### Computed values for crystals of space group Cm: band gaps

The table below gives the band gaps of 10 crystals of space group Cm, calculated with HSE06@PBE in GPAW. The structures used had previously been relaxed with r2SCAN. The column of mean atomic mass follows directly from each formula rather than from the calculations.

| crystal | mean atomic mass (u) | band gap (eV) |
|---|---|---|
| Si4GeC5 | 24.5 | 2.29 |
| Si4SnC5 | 29.1 | 1.86 |
| MgZnGe2O6 | 33.1 | 2.32 |
| Si4PbC5 | 38.0 | 1.63 |
| Al2GaInP4 | 45.3 | 2.17 |
| Al8In2SbAs4P5 | 51.1 | 1.46 |
| Ga3As2P | 65.0 | 1.64 |
| Ga3InAs2P2 | 67.0 | 1.46 |
| Cd6SeS5 | 76.1 | 1.86 |
| AlGa3Sb4 | 90.4 | 0.65 |

The values of band gap span the interval between AlGa3Sb4, with 0.65 eV, and MgZnGe2O6, with 2.32 eV. Where the mean atomic mass is higher, the band gap is generally smaller. One departure from the tendency involves Cd6SeS5 and Al8In2SbAs4P5. Although Cd6SeS5 has the higher mean atomic mass of the two, at 76.1 u against 51.1 u, its band gap of 1.86 eV is larger than the 1.46 eV of Al8In2SbAs4P5. The band gap drops with every step down the group, as the series Si4GeC5 2.29 eV, Si4SnC5 1.86 eV, Si4PbC5 1.63 eV shows.